This table gives calculated values of the maximum gap near the Fermi level and maximum atomic spin moment for 12 gallium vacancies. The calculations were carried out with r2SCAN in VASP 6.6.1.

| crystal | crystal structure | defect | max. gap near the Fermi level (eV) | max. spin moment of an atom (μB) |
|---|---|---|---|---|
| Ga3AsP2 | Cm | Ga vacancy (site 4 of 6), cell of 35 atoms | 1.2 | 0.183 |
| AlGa3P2N2 | Cm | Ga vacancy (next to 2 N), cell of 31 atoms | 0.6 | 0.219 |
| Al3GaAs2P2 | Pm | Ga vacancy, cell of 31 atoms | 1.1 | 0.293 |
| ZnGaPS | R3m | Ga vacancy, cell of 27 atoms | 1.3 | 0.357 |
| Sc3GaO6 | R-3 | Ga vacancy, cell of 39 atoms | 4.2 | 0.360 |
| Al2GaInN4 | P-42m | Ga vacancy, cell of 31 atoms | 1.2 | 0.458 |
| GaN | zinc blende | Ga vacancy, cell of 31 atoms | 1.1 | 0.475 |
| Sc3AlGa2N6 | Cm | Ga vacancy (site 1 of 2), cell of 35 atoms | 1.4 | 0.535 |
| Al2GaInO6 | R3 | Ga vacancy, cell of 39 atoms | 3.0 | 0.566 |
| Al2Ga2GeO8 | C2/m | Ga vacancy, cell of 25 atoms | 2.7 | 0.682 |
| Ga2O3 | C2/m | Ga vacancy (4-fold site), cell of 29 atoms | 1.7 | 0.728 |
| Ga2NiS4 | – | Ga vacancy, sheet, cell of 27 atoms | 0.5 | 1.244 |

Sorting the crystals by maximum gap near the Fermi level reveals no consistent pattern in their maximum atomic spin moment.